Volume per atom, shear modulus, elastic constant C44 and elastic constant C33 of crystals of space group R3m

For 9 crystals of space group R3m, the volume per atom, shear modulus, elastic constant C44 and elastic constant C33 were computed at the PBEsol level in SIESTA and are listed here. These calculations said nothing about whether each crystal can be made. Some are known only on paper.

| crystal | volume per atom (Å³) | shear modulus (GPa) | C44 (GPa) | C33 (GPa) |
|---|---|---|---|---|
| SiSnC2 | 13.27 | 116.6 | 100.84 | 386.0 |
| TiSiC2 | 11.74 | 62.3 | 22.94 | 364.6 |
| Al2PN | 15.15 | 44.1 | 47.77 | 250.7 |
| Li4NiHg2Sn | 15.84 | 27.4 | 22.85 | 123.5 |
| InCdPS | 25.16 | 25.1 | 21.52 | 112.1 |
| MgGeSeS | 20.48 | 39.1 | 44.58 | 103.3 |
| MgPbSeS | 23.40 | 33.8 | 43.69 | 102.0 |
| MnCdSe2 | 26.56 | 12.3 | 10.57 | 75.4 |
| AlInBi2 | 35.40 | 18.2 | 16.62 | 71.6 |

There was a general trend in the table for the volume per atom to be smaller when the elastic constant C33 was higher. SiSnC2 and TiSiC2 went against the tendency. The elastic constant C33 was higher for SiSnC2 (386.0 GPa) than for TiSiC2 (364.6 GPa), while the volume per atom of SiSnC2 (13.27 Å³) was larger than that of TiSiC2 (11.74 Å³). The volume per atom was largest for AlInBi2 (35.40 Å³) and smallest for TiSiC2 (11.74 Å³).